Calculated densities of states near the Fermi level for crystals of three elements

The table below gives the densities of states near the Fermi level of 12 crystals of three elements, calculated with LDA in PySCF. The crystal structures were relaxed beforehand with a different method, rev-vdW-DF2. Unlike the other columns, the mean atomic mass needs no calculation, since the formula alone fixes it.

```json
[
  {"crystal": "SiGe2C3", "structure": "P3m1", "mean atomic mass (u)": 35, "DOS within 0.2 eV of the Fermi level (states/eV per atom)": 0.20},
  {"crystal": "Ga2Ge2Se5", "structure": "P-3m1", "mean atomic mass (u)": 76, "DOS within 0.2 eV of the Fermi level (states/eV per atom)": 0.20},
  {"crystal": "GeSn4C3", "structure": "P3m1", "mean atomic mass (u)": 73, "DOS within 0.2 eV of the Fermi level (states/eV per atom)": 0.21},
  {"crystal": "CdSnSe2", "structure": "P4mm", "mean atomic mass (u)": 97, "DOS within 0.2 eV of the Fermi level (states/eV per atom)": 0.25},
  {"crystal": "GePb4C3", "structure": "P3m1", "mean atomic mass (u)": 117, "DOS within 0.2 eV of the Fermi level (states/eV per atom)": 0.30},
  {"crystal": "TiTaSe4", "structure": "P-3m1", "mean atomic mass (u)": 91, "DOS within 0.2 eV of the Fermi level (states/eV per atom)": 0.44},
  {"crystal": "GePbBi2", "structure": "R3m", "mean atomic mass (u)": 174, "DOS within 0.2 eV of the Fermi level (states/eV per atom)": 0.50},
  {"crystal": "TiTaTe4", "structure": "P-3m1", "mean atomic mass (u)": 123, "DOS within 0.2 eV of the Fermi level (states/eV per atom)": 0.59},
  {"crystal": "SnTeSe", "structure": "P-6m2", "mean atomic mass (u)": 108, "DOS within 0.2 eV of the Fermi level (states/eV per atom)": 0.60},
  {"crystal": "MoSn2Te6", "structure": "C2/m", "mean atomic mass (u)": 122, "DOS within 0.2 eV of the Fermi level (states/eV per atom)": 0.61},
  {"crystal": "MnFeSe2", "structure": "P-4m2", "mean atomic mass (u)": 67, "DOS within 0.2 eV of the Fermi level (states/eV per atom)": 0.70},
  {"crystal": "CoSbS3", "structure": "P4mm", "mean atomic mass (u)": 55, "DOS within 0.2 eV of the Fermi level (states/eV per atom)": 0.77}
]
```

It helps to group the crystals. Those that contain germanium, 5 in all, have a mean density of states near the Fermi level of 0.28 states/eV per atom, while the others come to 0.57 states/eV per atom. Sorting the table by density of states near the Fermi level does not put the mean atomic mass in any recognisable order.